### Calculated lattice parameter a, band gap and density for crystals of space group I4/mmm that contain oxygen

The table covers 10 crystals of space group I4/mmm that contain oxygen. Its columns give the lattice parameter a, band gap and density, computed with BEEF-vdW in VASP 6.6.1.

\begin{tabular}{lrrr}
\hline
crystal & a (Å) & band gap (eV) & density (g/cm³) \\
\hline
Sr2PbO4 & 4.32 & 1.2 & 6.20 \\
Ba2NbO4 & 4.14 & 0.0 & 6.19 \\
NbPb2O4 & 4.04 & 0.0 & 8.66 \\
Ca2NbO4 & 4.02 & 0.0 & 4.04 \\
InO & 3.99 & 0.3 & 5.64 \\
Sr2SiO4 & 3.76 & 4.2 & 5.08 \\
GaO & 3.69 & 1.2 & 4.95 \\
AlO & 3.55 & 3.0 & 2.72 \\
Al2O3 & 3.54 & 4.5 & 2.78 \\
P2SeO2 & 3.47 & 0.0 & 4.37 \\
\hline
\end{tabular}

Compare the density with the lattice parameter a. In most cases the crystal whose density is higher also has the larger lattice parameter a. Sr2SiO4 and Ca2NbO4 break the pattern. With 5.08 g/cm³ against 4.04 g/cm³, Sr2SiO4 has the higher density. Its lattice parameter a of 3.76 Å is smaller than the 4.02 Å of Ca2NbO4.

Another counter-example is P2SeO2 compared with AlO. The higher density belongs to P2SeO2, with 4.37 g/cm³ against 2.72 g/cm³. Even so, P2SeO2 has a lattice parameter a of 3.47 Å, which is smaller than the 3.55 Å of AlO. For the 3 crystals that contain niobium, the density averages 6.30 g/cm³. For all the others it averages 4.53 g/cm³. The density ranges from 2.72 g/cm³ for AlO to 8.66 g/cm³ for NbPb2O4. The series AlO 2.72 g/cm³, GaO 4.95 g/cm³, InO 5.64 g/cm³ changes one element at a time, down a single group. The density grows steadily along it.